The following table gives calculated estimated Vickers hardness and Poisson's ratio for 6 crystals that contain indium. The calculations used PET-OMAD-S as implemented in UPET.

| crystal | structure | estimated Vickers hardness (GPa) | Poisson's ratio |
|---|---|---|---|
| Ga3InB2Sb6 | P3m1 | 4.2 | 0.2880 |
| In2BSb3 | I-4m2 | 3.4 | 0.3208 |
| GaInSbP | P3m1 | 3.5 | 0.3130 |
| Al2InP3 | P3m1 | 5.5 | 0.2934 |
| In6SbAs5 | Cm | 3.7 | 0.2948 |
| Al2Ga3InN6 | P3m1 | 13.9 | 0.2759 |

Where the Poisson's ratio is higher, the estimated Vickers hardness is usually lower. One departure from the trend concerns Al2InP3 and Ga3InB2Sb6. The Poisson's ratio is 0.2934 for Al2InP3 and 0.2880 for Ga3InB2Sb6, while the estimated Vickers hardness is 5.5 GPa and 4.2 GPa respectively, so the estimated Vickers hardness of Al2InP3 is higher.